Table of work function and density of states near the Fermi level for films that contain platinum

Each of the 9 films that contain platinum in this table has its work function and density of states near the Fermi level given, calculated with HSE06 in the unnamed code. The geometries come from an earlier relaxation with r2SCAN, not from the method used for the values.

| crystal | crystal structure | film | work function (eV) | DOS within 0.2 eV of the Fermi level (states/eV per atom) |
|---|---|---|---|---|
| Al6NiCuPt2(11-20) | P3m1 | 8.3 Å | 4.839 | 0.29 |
| ThPt2B2C(100) | I4/mmm | 5.7 Å | 4.337 | 0.39 |
| BaPtSi3(100) | I4mm | 6.6 Å | 3.681 | 0.44 |
| Pt4B(0001) | R-3m | 21.0 Å | 5.590 | 0.51 |
| PtAs(10-10) | NiAs type | 6.7 Å | 5.056 | 0.54 |
| Pt3O4(111) | Pm-3n | 8.1 Å | 5.869 | 0.55 |
| Ni2PtRu3(100) | Pmma | 5.6 Å | 4.806 | 0.94 |
| Pd2Pt7(0001) | P-31m | 6.8 Å | 6.034 | 1.03 |
| Pt3Rh(111) | Cu3Au type | 6.7 Å | 5.815 | 1.29 |

Crystals with a higher density of states near the Fermi level mostly have a larger work function too. Compare Ni2PtRu3(100) and Pt4B(0001). The density of states near the Fermi level of Ni2PtRu3(100) is higher, 0.94 states/eV per atom against 0.51 states/eV per atom, but its work function is smaller: 4.806 eV against 5.590 eV. A further exception is BaPtSi3(100) compared with Al6NiCuPt2(11-20). By density of states near the Fermi level, BaPtSi3(100) comes out ahead with 0.44 states/eV per atom against 0.29 states/eV per atom. Its work function is nonetheless smaller, 3.681 eV against 4.839 eV. The work function ranges from 3.681 eV for BaPtSi3(100) up to 6.034 eV for Pd2Pt7(0001).